# The density, maximum zone-centre phonon frequency without LO shift and mean nearest-neighbour distance of crystals of three elements

The table below collects the density, maximum zone-centre phonon frequency without LO shift and mean nearest-neighbour distance of 8 crystals of three elements, all of which were calculated with MACE-MPA-0 in MACE.

| crystal | density (g/cm³) | max. phonon at Γ, no LO shift (cm⁻¹) | mean nearest-neighbour distance (Å) |
|---|---|---|---|
| Cu5AgSn2 (Pmm2) | 8.99 | 187.0 | 2.6708 |
| Ga2In5As7 (R3m) | 5.22 | 235.7 | 2.6007 |
| GaIn2P3 (Imm2) | 4.39 | 331.7 | 2.4627 |
| Nb2AlC (P6_3/mmc) | 6.31 | 536.9 | 2.3615 |
| CaPbO2 (Pmma) | 6.77 | 295.3 | 2.3208 |
| TaMoC2 (P-6m2) | 11.40 | 587.4 | 2.2187 |
| TiTaO4 (I-4m2) | 6.46 | 484.2 | 2.0076 |
| CrWB8 (C2/m) | 6.62 | 855.6 | 1.8428 |

Of all the crystals listed, Cu5AgSn2 shows the largest mean nearest-neighbour distance (2.6708 Å), while the smallest mean nearest-neighbour distance belongs to CrWB8 (1.8428 Å). In most cases, a crystal whose maximum zone-centre phonon frequency without LO shift is higher than that of another has the smaller mean nearest-neighbour distance of the two, though some pairs depart from this pattern. GaIn2P3 runs against this tendency: its maximum zone-centre phonon frequency without LO shift of 331.7 cm⁻¹ is higher than that of CaPbO2 (295.3 cm⁻¹), yet its mean nearest-neighbour distance, 2.4627 Å, is larger than the 2.3208 Å found for CaPbO2.